# Results for crystals that contain lead: density, Poisson's ratio, Debye temperature and mean nearest-neighbour distance

SevenNet 0.13.0 was used to calculate density, Poisson's ratio, Debye temperature and mean nearest-neighbour distance at the SevenNet-0 level for 15 crystals that contain lead, and the table reports the values obtained.

| crystal | density (g/cm³) | Poisson's ratio | elastic Debye temperature (K) | mean nearest-neighbour distance (Å) |
|---|---|---|---|---|
| Si3Ge4Pb (Amm2) | 4.912 | 0.414 | 159.0 | 2.477 |
| La2SnPbO2 (P4mm) | 7.185 | 0.364 | 169.6 | 2.640 |
| Pb4Se3S (Pm-3m) | 7.769 | 0.304 | 172.6 | 3.084 |
| Pb4SeS3 (Pm-3m) | 7.483 | 0.302 | 188.7 | 3.031 |
| BaPb3HF7 (Amm2) | 6.718 | 0.341 | 213.3 | 2.512 |
| Si5Sn2Pb (P-42m) | 4.578 | 0.366 | 215.7 | 2.499 |
| MnPbSe2 (I4_1/amd) | 7.049 | 0.329 | 219.9 | 2.847 |
| AlAu2PbO4 (P-3m1) | 10.075 | 0.405 | 231.4 | 2.073 |
| YPbPS (P4/mmm) | 6.079 | 0.315 | 254.9 | 2.903 |
| Sr2SnPbO6 (P4mm) | 6.616 | 0.283 | 381.6 | 2.207 |
| TiTaPb2O6 (Fm-3m) | 9.313 | 0.318 | 394.5 | 2.187 |
| Ba2Nb3PbO9 (P4/mmm) | 7.066 | 0.325 | 418.2 | 2.230 |
| SrHf2PbO6 (Fm-3m) | 8.698 | 0.274 | 436.5 | 2.246 |
| Si2PbN4 (I-42d) | 6.208 | 0.334 | 437.5 | 1.820 |
| Si2GePbO8 (C2/m) | 6.457 | 0.310 | 607.1 | 1.849 |

In general, where the mean nearest-neighbour distance is larger, the Debye temperature is lower. Compare YPbPS (mean nearest-neighbour distance 2.903 Å, Debye temperature 254.9 K) with Si3Ge4Pb (mean nearest-neighbour distance 2.477 Å, Debye temperature 159.0 K). Here the crystal with the larger mean nearest-neighbour distance has the higher Debye temperature.